**A table of crystals that contain tin with their mean nearest-neighbour distance and density**

This table holds calculated mean nearest-neighbour distance and density for 9 crystals that contain tin. The method was rev-vdW-DF2, run in CP2K. Mean atomic mass comes from the chemical formula alone. No calculation was needed for it.

| crystal | structure | mean atomic mass (u) | mean nearest-neighbour distance (Å) | density (g/cm³) |
|---|---|---|---|---|
| InCuAu2Sn4 | P2/m | 130.9 | 2.7611 | 8.835 |
| SnS | P4/nmm | 75.4 | 2.7801 | 4.731 |
| SnC | wurtzite | 65.4 | 2.2114 | 6.494 |
| GeSnSe2 | Pmn2_1 | 87.3 | 2.7120 | 5.423 |
| GeSn6C5 | P3m1 | 70.4 | 2.2629 | 6.276 |
| SnPbTeSe | P4/mmm | 133.1 | 3.1771 | 6.850 |
| Zr3SnS8 | Imm2 | 54.1 | 2.5603 | 4.034 |
| PbSnS2 | P4/mmm | 97.5 | 2.9869 | 6.064 |
| Ti2NbSnS8 | P-1 | 47.0 | 2.4661 | 3.797 |

Of all the crystals here, SnPbTeSe has the largest mean nearest-neighbour distance: 3.1771 Å. At the other end sits SnC, with 2.2114 Å. Here mean atomic mass and mean nearest-neighbour distance mostly rise together. A higher mean atomic mass usually comes with a larger mean nearest-neighbour distance. Compare SnC and Ti2NbSnS8. SnC has the higher mean atomic mass, 65.4 u against 47.0 u. But its mean nearest-neighbour distance, 2.2114 Å, is smaller than the 2.4661 Å of Ti2NbSnS8.